### Table of band gap, electron affinity and ionisation energy for films that contain oxygen

The data set covers 9 films that contain oxygen. Their band gap, electron affinity and ionisation energy are computed values, from PBE0 calculations run in the unnamed code. All structures were relaxed with PBEsol in an earlier step, and were not relaxed again for these calculations.

| crystal | crystal structure | film | band gap (eV) | electron affinity (eV) | ionisation energy (eV) |
|---|---|---|---|---|---|
| ScZnInO4(11-20) | R3m | 8.5 Å | 4.2 | 2.52 | 6.7 |
| MgGaInO4(11-20) | R3m | 6.7 Å | 4.1 | 3.34 | 7.4 |
| LaAlO3(11-20) | R-3c | 8.0 Å | 6.1 | 1.49 | 7.6 |
| SiGeO4(110) | I4_1md | 4.3 Å | 5.8 | 4.57 | 10.3 |
| Si2N2O(110) | Cmc2_1 | 18.8 Å | 6.0 | 2.02 | 8.0 |
| Ti2GeSnO8(010) | Immm | 9.8 Å | 3.4 | 5.62 | 9.0 |
| TiGeO4(010) | Cmmm | 9.6 Å | 3.1 | 5.93 | 9.0 |
| TiO2(100) | Pbcn | 6.8 Å | 4.9 | 4.43 | 9.4 |
| Al2Ga2SiO8(001) | C2/m | 14.9 Å | 4.2 | 3.89 | 8.1 |

The highest ionisation energy in the table belongs to SiGeO4(110) (10.3 eV), and the lowest to ScZnInO4(11-20) (6.7 eV). Sorting the table by electron affinity shows that the ionisation energy is mostly higher where the electron affinity is larger, though not in every case. ScZnInO4(11-20) and LaAlO3(11-20) go against this tendency. The electron affinity of ScZnInO4(11-20) is larger (2.52 eV compared with 1.49 eV), but its ionisation energy, at 6.7 eV, is lower than the 7.6 eV of LaAlO3(11-20). Of the crystals in the table, 3 contain germanium. Their mean ionisation energy is 9.4 eV, whereas the others average 7.9 eV.